Crystals of space group R-3: mean nearest-neighbour distance and band gap

Using PBE in Quantum ESPRESSO, we calculated the mean nearest-neighbour distance and band gap of 8 crystals of space group R-3, and the results are listed below. Unlike the other columns, the mean atomic mass comes straight from the formula rather than from the calculations.

| crystal | mean nearest-neighbour distance (Å) | mean atomic mass (u) | band gap (eV) |
|---|---|---|---|
| Si3C | 1.855 | 24.1 | 0.00 |
| NaBiH6 | 1.961 | 29.8 | 0.00 |
| LiSbO3 | 2.023 | 35.3 | 2.79 |
| NaSbO3 | 2.085 | 38.5 | 2.63 |
| Si3Ge | 2.379 | 39.2 | 0.00 |
| LiBiF6 | 2.040 | 41.2 | 2.70 |
| KSbO3 | 2.149 | 41.8 | 2.64 |
| Sr3Au2 | 3.231 | 131.4 | 0.00 |

Consider the series LiSbO3 2.79 eV, NaSbO3 2.63 eV, KSbO3 2.64 eV, where one element moves down its group. The band gap changes direction along the way. Knowing the mean atomic mass of a crystal in this set tells you little about its band gap. A similar mean atomic mass does not guarantee a similar band gap. For NaSbO3 the values are 38.5 u and 2.63 eV, for Si3Ge they are 39.2 u and 0.00 eV.

Band gaps from PBE usually come out smaller than measured ones.